# Computed elastic constant C44, density and Young's modulus of crystals of three elements

Here we have 12 crystals of three elements. Their elastic constant C44, density and Young's modulus were computed with r2SCAN, using GPAW 26.7.0.

| crystal | structure | C44 (GPa) | density (g/cm³) | Young's modulus (GPa) |
|---|---|---|---|---|
| BeGeAs2 | I-42d | 70.4 | 4.845 | 139.7 |
| ScAuSn | half-Heusler | 61.9 | 8.849 | 130.3 |
| Al3SbP2 | P3m1 | 37.5 | 3.147 | 109.0 |
| GaAlSb2 | R3m | 29.9 | 4.862 | 84.0 |
| Li2InPt | F-43m | 47.4 | 8.442 | 67.1 |
| NaCuSe | P4/nmm | 22.9 | 4.875 | 60.0 |
| Li6MnCl8 | Fm-3m | 22.6 | 2.306 | 50.2 |
| Li2NiH4 | I4/mmm | 5.9 | 2.166 | 41.5 |
| Hg3Se2S | I-4m2 | 20.4 | 7.658 | 37.1 |
| Hg4SeS3 | P-43m | 20.0 | 7.477 | 36.7 |
| Hg2TeSe | R3m | 10.9 | 7.738 | 34.9 |
| KNaSe | P4/nmm | 10.1 | 2.485 | 28.4 |

The Young's modulus and the elastic constant C44 move in the same direction for most of these crystals, with a higher Young's modulus generally meaning a higher elastic constant C44. Look at Li2NiH4 and Hg4SeS3 to see that the rule is not strict: Li2NiH4 has a higher Young's modulus (41.5 GPa against 36.7 GPa), but a lower elastic constant C44 (5.9 GPa against 20.0 GPa). Among the crystals that contain selenium, 5 in number, the mean elastic constant C44 is 16.9 GPa. For the other crystals it is 39.4 GPa. Of all entries, BeGeAs2 has the highest elastic constant C44, at 70.4 GPa, and Li2NiH4 the lowest, at 5.9 GPa.